## Crystals of three elements: net spin moment per atom, density and longitudinal speed of sound

Here we collect the net spin moment per atom, density and longitudinal speed of sound of 6 crystals of three elements. The values come from calculations with PBEsol, run in the unnamed code.

| crystal | net moment per atom (μB) | density (g/cm³) | longitudinal speed of sound (km/s) |
|---|---|---|---|
| Cr2Pd3Pt5 (Pm) | 0.44 | 16.17 | 4.31 |
| Cr2CdSe4 (spinel) | 0.86 | 5.81 | 4.35 |
| AlFe6Ge2 (P-62m) | 1.32 | 7.93 | 5.37 |
| FeNi6Pt (Fm-3m) | 0.86 | 11.18 | 5.78 |
| MnZnF6 (Fm-3m) | 0.38 | 3.54 | 6.36 |
| Li2MnO2 (Immm) | 0.60 | 3.49 | 7.05 |

In this table, the longitudinal speed of sound of Li2MnO2 is the highest, at 7.05 km/s. That of Cr2Pd3Pt5 is the lowest, at 4.31 km/s. In most cases, a higher longitudinal speed of sound comes with a lower density. FeNi6Pt and Cr2CdSe4 go against this trend. FeNi6Pt has the higher longitudinal speed of sound of the two, 5.78 km/s against 4.35 km/s. Yet its density is higher: 11.18 g/cm³ against 5.81 g/cm³. With 4.31 km/s and 4.35 km/s, Cr2Pd3Pt5 and Cr2CdSe4 hardly differ in longitudinal speed of sound. In density they clearly do, with 16.17 g/cm³ and 5.81 g/cm³.